### A table of density, formation energy and mean nearest-neighbour distance for crystals of space group Ia-3 that contain oxygen

Listed in the table are the density, formation energy and mean nearest-neighbour distance of 7 crystals of space group Ia-3 that contain oxygen, computed with PBEsol using the Quantum ESPRESSO code. The mean atomic mass was not obtained from the calculations but simply worked out from each formula.

| crystal | density (g/cm³) | mean atomic mass (u) | formation energy (eV/atom) | mean nearest-neighbour distance (Å) |
|---|---|---|---|---|
| Mn2O3 | 5.077 | 31.57 | -1.681 | 1.92 |
| In2O3 | 7.078 | 55.53 | -1.688 | 2.14 |
| Ga2O3 | 6.202 | 37.49 | -1.924 | 1.95 |
| Al2O3 | 3.821 | 20.39 | -3.070 | 1.87 |
| La2O3 | 6.013 | 65.16 | -3.482 | 2.40 |
| Sc2O3 | 3.908 | 27.58 | -3.667 | 2.08 |
| Y2O3 | 5.117 | 45.16 | -3.679 | 2.24 |

- As a rule, though not without exceptions, the crystals whose mean nearest-neighbour distance is larger also have a higher mean atomic mass.
- One exception is worth pointing out: Sc2O3 has a larger mean nearest-neighbour distance than Mn2O3 (2.08 Å against 1.92 Å), but its mean atomic mass is lower, 27.58 u compared with 31.57 u.
- Compare Al2O3 1.87 Å, Ga2O3 1.95 Å, In2O3 2.14 Å. These crystals differ in one element only, taken from successive periods of the same group, and each step down brings a rise in mean nearest-neighbour distance.
- The mean nearest-neighbour distance is largest for La2O3 (2.40 Å) and smallest for Al2O3 (1.87 Å).